The table below lists density, elastic constant C11 and shear modulus for 10 crystals that contain mercury, calculated with PBEsol in GPAW 26.7.0.

```
crystal     structure  density (g/cm³)  C11 (GPa)  shear modulus (GPa)
ZnCdHgTe3        P3m1            6.586         69                 16.5
Zn2CdHgS4        P3m1            5.391         94                 22.8
Hg2Pd          P4/mmm           12.920        141                 27.5
ZnHg2Te3        I-4m2            7.321         70                 16.4
Cs2HgSnTe4      I-42m            5.992         28                  7.6
K4HgAs2          R-3m            3.251         29                  8.1
MgCdHgTe3        P3m1            5.881         63                 13.3
Zn2HgTe2S        P3m1            6.341         76                 18.6
LaHg        CsCl type            9.880         68                 16.7
Zn2HgTeSe2       P3m1            6.507         85                 20.9
```

Shear modulus generally follows elastic constant C11: crystals whose elastic constant C11 is higher mostly have a higher shear modulus. ZnHg2Te3 and LaHg do not fit this pattern. Elastic constant C11 is higher for ZnHg2Te3 (70 GPa against 68 GPa), while its shear modulus is lower (16.4 GPa against 16.7 GPa). Of all entries, Hg2Pd shows the highest elastic constant C11 and Cs2HgSnTe4 the lowest: 141 GPa against 28 GPa.